# Crystals that contain phosphorus and their volume per atom and maximum zone-centre phonon frequency without LO shift

I ran MACE-MPA-0 calculations in MACE for 9 crystals that contain phosphorus. The table gives their volume per atom and maximum zone-centre phonon frequency without LO shift.

| crystal | structure | volume per atom (Å³) | max. phonon at Γ, no LO shift (cm⁻¹) |
|---|---|---|---|
| ScPO4 | Cmmm | 9.72 | 826 |
| LaRu4P12 | Im-3 | 15.69 | 410 |
| Si3P4 | P-43m | 18.92 | 439 |
| BiPSe2O2 | Cmmm | 19.42 | 643 |
| KTi2PC | P4mm | 21.50 | 411 |
| Hg3P2 | Ia-3 | 25.43 | 280 |
| Ca2PbP2 | P-4m2 | 26.93 | 234 |
| GaInSbP | Pmm2 | 28.00 | 295 |
| In3BiAsP | Imm2 | 31.68 | 272 |

Maximum zone-centre phonon frequency without LO shift and volume per atom mostly move in opposite directions. Where the maximum zone-centre phonon frequency without LO shift is higher, the volume per atom is usually smaller. BiPSe2O2 and LaRu4P12 go against this. BiPSe2O2 has the higher maximum zone-centre phonon frequency without LO shift, 643 cm⁻¹ against 410 cm⁻¹. Yet its volume per atom is larger, 19.42 Å³ against 15.69 Å³. ScPO4 comes out with the highest maximum zone-centre phonon frequency without LO shift, 826 cm⁻¹. At the other end is Ca2PbP2, with 234 cm⁻¹.